## Table: maximum atomic spin moment and density of states near the Fermi level of single layers

Calculated values of maximum atomic spin moment and density of states near the Fermi level for 7 single layers are given below. All runs used LDA (VWN) in FLEUR. Before these runs, the structures had been relaxed using PBE.

```
crystal     max. spin moment of an atom (μB)  DOS within 0.2 eV of the Fermi level (states/eV per atom)
CrBi2Te2S2                              3.55                                                      0.555
CrSe2                                   2.30                                                      0.877
NiBi2Te2S2                              0.75                                                      0.688
VO2                                     0.39                                                      0.682
ZrTaMoS6                                0.00                                                      0.659
ZrTaMoSe6                               0.00                                                      0.607
ZrTaMoTe6                               0.00                                                      0.627
```

CrSe2 came out with the highest density of states near the Fermi level (0.877 states/eV per atom), while CrBi2Te2S2 had the lowest density of states near the Fermi level (0.555 states/eV per atom). No clear tendency linked the density of states near the Fermi level to the maximum atomic spin moment among these crystals.